Covered here: 8 point defects in crystals that contain silicon, each with its maximum shift of a host atom, outward shift of the neighbours and maximum gap near the Fermi level as calculated by LDA in VASP.

```
crystal  crystal structure                                             defect  max. shift of a host atom (Å)  mean outward shift of neighbours (Å)  max. gap near the Fermi level (eV)
SiGeO4                  Pc          O vacancy (site 1 of 4), cell of 23 atoms                          0.709                                −0.265                                4.43
ZrSiO4            I4_1/amd                Si-on-Zr antisite, cell of 36 atoms                          0.456                                −0.054                                3.61
SiGeN2O                 Cm         O vacancy (next to 2 Ge), cell of 29 atoms                          0.306                                −0.271                                3.22
SnSiO4             P-42_1m                Sn-on-Si antisite, cell of 24 atoms                          0.216                                 0.172                                2.51
ZrSi5N8                I-4  Zr-on-Si antisite (site 1 of 2), cell of 28 atoms                          0.444                                 0.263                                2.34
Si5GeN8                 Pm          N vacancy (site 8 of 8), cell of 27 atoms                          0.191                                −0.090                                1.51
ZnSiP2               I-42d                Si-on-Zn antisite, cell of 32 atoms                          0.059                                −0.047                                0.80
SiC                    R3m          C vacancy (site 1 of 5), cell of 39 atoms                          0.097                                 0.009                                0.71
```

- Crystals with a larger maximum shift of a host atom mostly have a larger maximum gap near the Fermi level as well, though not without exceptions.
- Consider the Zr-on-Si antisite in ZrSi5N8 and the O vacancy in SiGeN2O. Although the maximum shift of a host atom of the Zr-on-Si antisite in ZrSi5N8 is larger (0.444 Å against 0.306 Å), its maximum gap near the Fermi level is smaller: 2.34 eV against 3.22 eV.
- Mean maximum shift of a host atom: 0.422 Å for the 4 crystals that contain oxygen, 0.198 Å for the others.